Computed volume per atom, effective electron mass and effective hole mass of selected crystals of 5 elements

I calculated the volume per atom, effective electron mass and effective hole mass for 11 crystals of 5 elements with PBEsol, using VASP 6.6.1, and list the results below.

```
crystal,volume per atom (Å³),electron mass (mₑ),hole mass (mₑ)
Cs2Pb2I2BrCl3 (Pmmm),40.76,0.16,0.147
Mg5PbTeSe4S (Cm),28.41,0.44,0.953
AlGaIn3As3P2 (Cm),24.76,0.04,0.347
Zr2Zn2CuAg3Se8 (C2),24.22,0.68,0.922
AlGa2In2As3P2 (Cm),23.65,0.05,0.118
AlGa2In2AsP4 (Cm),22.59,0.09,0.195
NaSrLiGeS4 (I-4),21.68,0.52,1.276
ScAlGaInS6 (Cm),21.26,0.62,0.584
ZrHfInTlO6 (Cm),19.68,0.77,1.797
Zr3Hf3S2N6O (Cm),13.18,0.56,0.578
NbAlSiGeO8 (I-4m2),10.15,1.59,2.384
```

Cs2Pb2I2BrCl3 has the largest volume per atom in the table, at 40.76 Å³, and NbAlSiGeO8 the smallest, at 10.15 Å³. I see a general tendency for the volume per atom to decrease as the effective electron mass increases.

Mg5PbTeSe4S and AlGa2In2As3P2 go against this: Mg5PbTeSe4S has the larger effective electron mass of the two (0.44 mₑ against 0.05 mₑ), yet its volume per atom is larger (28.41 Å³ against 23.65 Å³). I find a mean volume per atom of 14.34 Å³ for the 3 crystals that contain oxygen and of 25.92 Å³ for the remainder.